**Crystals of space group Cmcm that contain fluorine: calculated mean nearest-neighbour distance and lattice parameter c**

Calculations with PBE in GPAW supply the mean nearest-neighbour distance and lattice parameter c of the 7 crystals of space group Cmcm that contain fluorine gathered in the following table.

```
crystal,mean nearest-neighbour distance (Å),c (Å)
NaCrF3,2.1496,7.6262
NaFeF3,2.1416,7.4736
Na3ZrF8,2.0883,7.1194
Na3TiF8,2.0167,6.9675
MgCdHF3,1.9196,6.7433
CaMgF4,2.0630,5.4853
Na3HfF8,2.0894,7.1249
```

Broadly, the lattice parameter c and the mean nearest-neighbour distance move in the same direction: the larger the one, the larger the other, with some exceptions. For Na3TiF8, the lattice parameter c of 6.9675 Å exceeds the 5.4853 Å of CaMgF4, yet its mean nearest-neighbour distance is smaller, 2.0167 Å against 2.0630 Å, contrary to the trend.